Formation energy and volume per atom calculated for crystals of space group I4/mcm

We calculated the formation energy and volume per atom of 12 crystals of space group I4/mcm with MACE-MPA-0 in MACE. The results are collected in the table. The column with the mean atomic mass follows from the formula alone.

| crystal | mean atomic mass (u) | formation energy (eV/atom) | volume per atom (Å³) |
|---|---|---|---|
| NaGaSe2 | 63 | −0.851 | 24.3 |
| Sr5Si3 | 65 | −0.401 | 32.1 |
| Na2Hg | 82 | −0.190 | 30.8 |
| CaRuO3 | 38 | −1.913 | 11.8 |
| TlS | 118 | −0.217 | 28.1 |
| InTlSe2 | 119 | −0.544 | 30.2 |
| SnS2 | 61 | −0.197 | 22.9 |
| MgSnO3 | 38 | −1.897 | 12.2 |
| SrBiNO2 | 69 | −1.105 | 15.5 |
| InS | 73 | −0.436 | 27.0 |
| SrRuO3 | 47 | −1.919 | 12.5 |
| CdPbTe2 | 144 | −0.302 | 31.1 |

- In general, the volume per atom is larger where the formation energy is higher.
- SnS2 and InTlSe2 run against this tendency. The formation energy is −0.197 eV/atom for SnS2 and −0.544 eV/atom for InTlSe2, but the volume per atom of SnS2, 22.9 Å³, is smaller than that of InTlSe2, 30.2 Å³.
- Of the crystals listed, Na2Hg has the highest formation energy (−0.190 eV/atom) and SrRuO3 the lowest (−1.919 eV/atom).
- The 4 crystals that contain oxygen have a mean formation energy of −1.708 eV/atom. For the others, the mean is −0.392 eV/atom.